This table covers 6 point defects in crystals that contain chlorine. Its columns hold the maximum atomic spin moment and gap between filled and empty levels, which we obtain from HSE03 calculations in VASP. All structures here are relaxed beforehand with PBEsol.

```
crystal,crystal structure,defect,max. spin moment of an atom (μB),gap between filled and empty levels (eV)
LuYCl6,–,"S-doped, sheet, cell of 32 atoms",0.5,2.2
Cs2NaScCl6,Fm-3m,"Ti-doped, cell of 40 atoms",0.9,2.5
CoCl2,–,"14.3% Li, sheet",2.7,0.1
Li6MgCl8,Fm-3m,"Cl vacancy (5-fold site), cell of 29 atoms",0.1,0.9
MgCdCl4,–,"Mg vacancy, sheet, cell of 23 atoms",0.2,0.3
RbKTiCl6,F-43m,"Sb-doped, cell of 36 atoms",0.2,0.7
```

The gap between filled and empty levels ranges from 0.1 eV for CoCl2 with 14.3% Li to 2.5 eV for Ti-doped Cs2NaScCl6. Here the maximum atomic spin moment gives no clear guide to the gap between filled and empty levels.